Calculations with MACE-MPA-0, run in MACE, supplied the Debye temperature and Young's modulus of the 14 crystals that contain tantalum collected in the table below.

| crystal | elastic Debye temperature (K) | Young's modulus (GPa) |
|---|---|---|
| TaW2Mo3C6 (P3m1) | 563.7 | 433 |
| TaNbCr2O8 (Imm2) | 553.5 | 227 |
| TaV2N3 (Cm) | 550.4 | 306 |
| HfTaNbN3 (Cm) | 544.4 | 423 |
| Ba2TaAlO6 (P4/mmm) | 509.2 | 238 |
| TiTaNbN3 (I4mm) | 490.8 | 266 |
| TaW2N3 (Cm) | 483.0 | 419 |
| Ba2TiTaO6 (P4/mmm) | 477.8 | 217 |
| TaNb3Rh12 (Im-3m) | 465.6 | 360 |
| Ta2NbRuO8 (Cmmm) | 423.4 | 180 |
| Ba2TaAsO6 (P4/mmm) | 409.5 | 165 |
| Ta5VN3 (Cm) | 395.7 | 292 |
| LaTaCoAu (Amm2) | 169.4 | 61 |
| K2TaI6 (Fm-3m) | 109.8 | 15 |

- K2TaI6 has the lowest Young's modulus in the table (15 GPa), and TaW2Mo3C6 the highest (433 GPa).
- There is a general trend linking the two properties. Crystals whose Debye temperature is higher mostly have a Young's modulus that is higher too.
- The comparison between TaNbCr2O8 and TaW2N3 breaks the pattern. The Debye temperature is 553.5 K for TaNbCr2O8 and 483.0 K for TaW2N3, but the Young's modulus of TaNbCr2O8, 227 GPa, is lower than the 419 GPa found for TaW2N3.
- With a Debye temperature of 553.5 K for TaNbCr2O8 and 544.4 K for HfTaNbN3, the two crystals are nearly matched, but their Young's modulus is not, at 227 GPa and 423 GPa.
- Averaged over the 5 crystals that contain nitrogen, the Young's modulus comes to 341 GPa. The remaining crystals average 211 GPa.

The calculations leave aside whether these crystals can all be synthesised, and indeed some of them are known only on paper.